Using CP2K and PBE, the minimum direct gap and formation energy were calculated for 16 crystals that contain nitrogen, as listed in the table below.

\begin{tabular}{lrr}
\hline
crystal & minimum direct gap (eV) & formation energy (eV/atom) \\
\hline
YAl3N4 (P3m1) & 2.63 & -1.2592 \\
Al4P3N (P-43m) & 0.62 & -0.6728 \\
Sc4Al2InN7 (R3m) & 1.66 & -1.3727 \\
ZrSi2N4 (I-42d) & 3.23 & -1.1500 \\
AlGa2N3 (Cm) & 2.31 & -0.8084 \\
AlInB2N4 (P3m1) & 0.63 & -0.3468 \\
Y2Al3N5 (I4/mmm) & 0.35 & -1.2121 \\
AlGa3InN5 (Imm2) & 1.12 & -0.5292 \\
YGa2InN4 (P-42m) & 1.23 & -0.4964 \\
B5P4N (R3m) & 0.93 & -0.3045 \\
LiZnN (half-Heusler) & 0.50 & -0.2852 \\
BN (NiAs type) & 5.10 & 0.5780 \\
HfW2SnN4O4 (Cm) & 1.87 & -1.3237 \\
Ca2IN (R-3m) & 2.40 & -1.2232 \\
ScGaBN3 (P3m1) & 2.39 & -0.6419 \\
Si3Ge3N8 (Imm2) & 2.06 & -0.4042 \\
\hline
\end{tabular}

The formation energy does not follow the minimum direct gap in any clear way here. Averaged over the 4 crystals that contain boron, the formation energy is -0.1788 eV/atom. For the rest it is -0.8948 eV/atom. BN has the highest formation energy in the table, at 0.5780 eV/atom, and Sc4Al2InN7 the lowest, at -1.3727 eV/atom.